For 7 crystals of the Cu3Au type, the Fermi velocity, density of states near the Fermi level and degree of spin polarisation near the Fermi level were calculated with revPBE using FLEUR, and the results are collected in the table below. The geometries used here were obtained from an earlier relaxation with PBEsol. The mean atomic mass is derived from the formula alone and is included for reference.

| crystal | mean atomic mass (u) | mean Fermi velocity (×10⁵ m/s) | DOS within 0.2 eV of the Fermi level (states/eV per atom) | degree of spin polarisation (%) |
|---|---|---|---|---|
| MnPt3 | 160 | 4.23 | 0.779 | 26 |
| FeNi3 | 58 | 3.05 | 0.723 | 58 |
| VPt3 | 159 | 2.67 | 1.065 | 72 |
| Fe3Ge | 60 | 2.53 | 0.685 | 59 |
| GaNi3 | 61 | 2.33 | 0.950 | 34 |
| AlNi3 | 51 | 2.31 | 0.933 | 32 |
| Mn3Ge | 59 | 1.96 | 1.065 | 58 |

The density of states near the Fermi level does not appear to follow the degree of spin polarisation near the Fermi level in any consistent way here. A near-identical degree of spin polarisation near the Fermi level, 59 % for Fe3Ge and 58 % for Mn3Ge, does not bring a similar density of states near the Fermi level. The values are 0.685 states/eV per atom and 1.065 states/eV per atom.